We used MACE with MACE-MPA-0 to calculate the shear modulus, mean nearest-neighbour distance and Debye temperature of 10 crystals that contain oxygen. The table shows what came out. Whether all of these crystals can be made is not something these calculations answer, and a few exist only on paper.

| crystal | shear modulus (GPa) | mean nearest-neighbour distance (Å) | elastic Debye temperature (K) |
|---|---|---|---|
| TiSiO4 (P2) | 20.27 | 1.68 | 374.19 |
| MgCuO2 (Cm) | 29.00 | 1.97 | 389.51 |
| LaNbO4 (P2/c) | 49.78 | 2.01 | 404.59 |
| Hf2ZnHgO6 (R-3) | 77.65 | 2.06 | 409.82 |
| HfWO4 (P4/mmm) | 97.59 | 2.19 | 452.19 |
| NaLuZr2O6 (Fm-3m) | 68.05 | 2.24 | 480.73 |
| Al3InCd2O8 (R-3m) | 64.76 | 2.00 | 500.19 |
| Li2ZnSi2O6 (P2) | 38.83 | 1.73 | 538.44 |
| ScTaO4 (Pbcn) | 103.96 | 1.98 | 569.26 |
| GeSiO3 (cubic perovskite) | 114.59 | 1.96 | 737.34 |

The Debye temperature ranges from 374.19 K for TiSiO4 up to 737.34 K for GeSiO3. Most of the time, the crystals whose shear modulus is higher are also the ones whose Debye temperature is higher. This does not hold for Hf2ZnHgO6 and Li2ZnSi2O6, though: the shear modulus of Hf2ZnHgO6 is higher (77.65 GPa compared with 38.83 GPa), yet its Debye temperature is lower than that of Li2ZnSi2O6 (409.82 K compared with 538.44 K).